**Minimum direct gaps in crystals of two elements**

With LAK in VASP, we calculate the minimum direct gaps of 10 crystals of two elements and list them below. Before these calculations, we relax the crystal structures with PBE. The formula fixes the mean atomic mass, so no calculation enters it.

\begin{tabular}{lrrr}
\hline
crystal & structure & minimum direct gap (eV) & mean atomic mass (u) \\
\hline
HfO2 & rutile & 4.574 & 70.16 \\
Sn3N4 & P31c & 0.786 & 58.88 \\
WO3 & P4/nmm & 1.123 & 57.96 \\
Si3Ge5 & P3m1 & 0.975 & 55.93 \\
MgSe & rock salt & 3.865 & 51.64 \\
GeO2 & P4\_12\_12 & 3.944 & 34.88 \\
BP & wurtzite & 3.088 & 20.89 \\
SiC & wurtzite & 4.914 & 20.05 \\
SiO2 & Pna2\_1 & 5.945 & 20.03 \\
SiO2 & P4\_12\_12 & 5.804 & 20.03 \\
\hline
\end{tabular}

The minimum direct gap and the mean atomic mass mostly move in opposite directions in this table. Compare HfO2 and Si3Ge5. The minimum direct gap of HfO2 is larger, 4.574 eV against 0.975 eV, but its mean atomic mass is higher: 70.16 u against 55.93 u. The minimum direct gap ranges from 0.786 eV for Sn3N4 to 5.945 eV for SiO2 (Pna2_1).